This entry collects maximum zone-centre phonon frequency without LO shift, lattice parameter a, Young's modulus and elastic constant C11 of 7 crystals of space group Pm-3 that contain molybdenum, each obtained with PET-OMat-S in UPET.

```
crystal  max. phonon at Γ, no LO shift (cm⁻¹)   a (Å)  Young's modulus (GPa)  C11 (GPa)
CoAgMo6                                254.79  4.9657                  172.0      350.9
AlGaMo6                                338.42  4.9600                  256.4      369.2
AlPtMo6                                333.00  4.9901                  232.6      370.2
CoRhMo6                                273.85  4.9262                  233.8      388.7
PtIrMo6                                252.53  4.9921                  212.0      390.2
NiRuMo6                                274.31  4.9271                  248.1      399.7
CoNiMo6                                285.57  4.8765                  242.9      411.3
```

In general, the Young's modulus is higher where the maximum zone-centre phonon frequency without LO shift is higher. The tendency does not hold for AlPtMo6 and NiRuMo6. With a higher maximum zone-centre phonon frequency without LO shift (333.00 cm⁻¹ against 274.31 cm⁻¹), AlPtMo6 still has a lower Young's modulus (232.6 GPa against 248.1 GPa).